The following table holds maximum atomic spin moment and gap between filled and empty levels of 11 point defects in crystals that contain oxygen, as computed with PW91 in SIESTA. We take structures that were relaxed beforehand with r2SCAN, not with the method of these calculations.

| crystal | crystal structure | defect | max. spin moment of an atom (μB) | gap between filled and empty levels (eV) |
|---|---|---|---|---|
| MgZnGe2O6 | R3 | N-doped, cell of 40 atoms | 0.78 | 1.159 |
| KLiTa2O6 | R3 | Ta vacancy (site 1 of 2), cell of 29 atoms | 1.10 | 0.714 |
| LaY2AlO6 | R3 | 16.7% N | 0.72 | 0.696 |
| Li2GeO3 | Cmc2_1 | N-doped, cell of 36 atoms | 0.75 | 0.681 |
| ZrHfO4 | P-4m2 | Hf vacancy, cell of 23 atoms | 0.75 | 0.336 |
| HfO2 | P4_2/nmc | Hf vacancy, cell of 23 atoms | 0.70 | 0.331 |
| ZrHf2TiO8 | I-4 | Ti vacancy, cell of 47 atoms | 0.75 | 0.241 |
| Si2N2O | Cmc2_1 | B-doped, cell of 30 atoms | 0.27 | 0.054 |
| BPO4 | I-4 | Sn-doped, cell of 30 atoms | 0.17 | 0.019 |
| MgCdSn2O6 | R3 | Bi-doped, cell of 40 atoms | 0.14 | 0.000 |
| AlGa3O6 | R3 | Al vacancy, cell of 39 atoms | 0.52 | 0.000 |

The maximum atomic spin moment spans from 0.14 μB for Bi-doped MgCdSn2O6 to 1.10 μB for the Ta vacancy in KLiTa2O6. The gap between filled and empty levels and the maximum atomic spin moment tend to rise together here: a larger gap between filled and empty levels usually comes with a larger maximum atomic spin moment. LaY2AlO6 with 16.7% N and the Hf vacancy in ZrHfO4 do not fit the tendency. With the larger gap between filled and empty levels (0.696 eV against 0.336 eV), LaY2AlO6 with 16.7% N still has the smaller maximum atomic spin moment (0.72 μB against 0.75 μB).